Computed band gaps of crystals that contain gallium

We compute the band gaps of 9 crystals that contain gallium with r2SCAN, using VASP 6.6.1, and collect the results in the table. The crystal structures stem from an earlier PBE+D3(BJ) relaxation. The column for mean atomic mass follows directly from each formula and involves no calculation of the crystal.

| crystal | mean atomic mass (u) | band gap (eV) |
|---|---|---|
| LiGaCl4 (C2/m) | 36 | 3.771 |
| Ga4TeSe2S (R3m) | 75 | 0.954 |
| AlGaTeSe (Pm) | 76 | 0.905 |
| Ga2TeSe (P-6m2) | 87 | 0.535 |
| GaTe (P6_3/mmc) | 99 | 0.249 |
| GaInO2 (P-6m2) | 54 | 0.000 |
| TaGaSe4 (P2/m) | 94 | 0.000 |
| GaB3P2N2 (P3m1) | 24 | 0.000 |
| GaGeSnSb3Te8 (Pm) | 118 | 0.000 |

Across the table, the mean atomic mass gives no clear guide to the band gap.